The table lists the densities of states near the Fermi level of 6 crystals of space group Immm that contain silicon, calculated with PBE in CP2K. The crystal structures had been relaxed with PBEsol before these calculations. The mean atomic mass follows from the formula alone and does not come from the calculations.

```
crystal,mean atomic mass (u),DOS within 0.2 eV of the Fermi level (states/eV per atom)
Ba3Al2Si2,74.59,0.46
TiTaSi2,71.25,0.48
VW2Si6,65.24,0.30
Co2PtSi6,53.50,0.30
Co2NiSi6,38.34,0.24
CoNi2Si6,38.31,0.15
```

Among these crystals, the density of states near the Fermi level is highest for TiTaSi2 and lowest for CoNi2Si6, at 0.48 states/eV per atom and 0.15 states/eV per atom respectively. On the whole, the density of states near the Fermi level and the mean atomic mass rise together: where the density of states near the Fermi level is higher, the mean atomic mass is mostly higher too. The trend does not hold everywhere. Compared with Ba3Al2Si2, TiTaSi2 has a higher density of states near the Fermi level (0.48 states/eV per atom against 0.46 states/eV per atom), but its mean atomic mass is lower (71.25 u against 74.59 u). Grouping the table shows a mean density of states near the Fermi level of 0.23 states/eV per atom among the 3 crystals that contain cobalt and of 0.41 states/eV per atom among the remainder.